This report covers 16 crystals of space group C2/c. Their densities were obtained from PBE calculations carried out with VASP 6.6.1. The mean atomic mass is included for reference and is simply worked out from the formula of each crystal.

```
crystal	density (g/cm³)	mean atomic mass (u)
Re	19.4	186
Ta	16.1	181
Pd	11.0	106
Mo	9.9	96
TiTl2Te3	7.3	140
SbO2	6.3	51
Ga	6.0	70
CuO	5.9	40
NbC2	4.6	39
MgSnO2	4.4	44
MnF	3.9	37
CsCuS2	3.9	65
Br	3.3	80
Al5P2	2.7	28
S	1.6	32
Li	0.6	7
```

In the density column the two ends are Re and Li: Re has the highest density with 19.4 g/cm³, and Li the lowest density with 0.6 g/cm³. A higher density is usually found in the crystals with a higher mean atomic mass, although not in every case. An example that breaks the trend is Br, which has a higher mean atomic mass than CuO (80 u and 40 u) but a density that is lower (3.3 g/cm³ and 5.9 g/cm³). Br loses on density because its atoms take up more room, 40.47 Å³ per atom compared with 11.12 Å³ for CuO. Their greater mass does not make up for that. Keep in mind that volumes from PBE tend to be slightly larger than measured ones, which makes the densities slightly too low.